Calculations with G0W0@PBE, run in VASP, supply the band gaps of the 13 crystals of space group P-4m2 in the table. The crystal structures rest on a relaxation with r2SCAN, carried out before the present calculations. The mean atomic mass in the table follows from the formula and not from the calculations.

<table>
<tr><th>crystal</th><th>mean atomic mass (u)</th><th>band gap (eV)</th></tr>
<tr><td>ZrHf3O8</td><td>62.9</td><td>6.08</td></tr>
<tr><td>ZrHfO4</td><td>55.6</td><td>5.90</td></tr>
<tr><td>Zr3HfO8</td><td>48.3</td><td>5.69</td></tr>
<tr><td>GaAl3N4</td><td>25.8</td><td>4.57</td></tr>
<tr><td>HfSiO4</td><td>45.1</td><td>4.11</td></tr>
<tr><td>AlBN2</td><td>16.5</td><td>4.03</td></tr>
<tr><td>ZrTiO4</td><td>33.8</td><td>3.82</td></tr>
<tr><td>YTaO4</td><td>55.6</td><td>3.69</td></tr>
<tr><td>ScNbO4</td><td>33.6</td><td>3.05</td></tr>
<tr><td>HfGeO4</td><td>52.5</td><td>2.48</td></tr>
<tr><td>SiC3</td><td>16.0</td><td>2.31</td></tr>
<tr><td>InAlN2</td><td>42.5</td><td>1.96</td></tr>
<tr><td>GaBAs2</td><td>57.6</td><td>0.94</td></tr>
</table>

The band gap and the mean atomic mass show no clear relation in this table. GaBAs2 has the smallest band gap of the set and ZrHf3O8 the largest, with 0.94 eV and 6.08 eV. A mean band gap of 5.37 eV characterizes the 4 crystals that contain zirconium, while the remaining crystals average 3.02 eV.